Below, 6 crystals of two elements are listed together with their longitudinal speed of sound and degree of spin polarisation near the Fermi level. All values were computed in VASP 6.6.1 with PBE.

| crystal | structure | longitudinal speed of sound (km/s) | degree of spin polarisation (%) |
|---|---|---|---|
| CoPt | P4/mmm | 4.8 | 64.50 |
| PrN | rock salt | 5.2 | 93.95 |
| Co3Cu | Cu3Au type | 5.7 | 73.32 |
| Co3Ru | Cu3Au type | 6.0 | 6.02 |
| MnCo3 | Pmmm | 6.1 | 0.44 |
| VO2 | rutile | 9.1 | 96.54 |

Among these crystals, VO2 has the highest longitudinal speed of sound (9.1 km/s) and CoPt the lowest longitudinal speed of sound (4.8 km/s). Within this set, the degree of spin polarisation near the Fermi level gives no useful indication of the longitudinal speed of sound.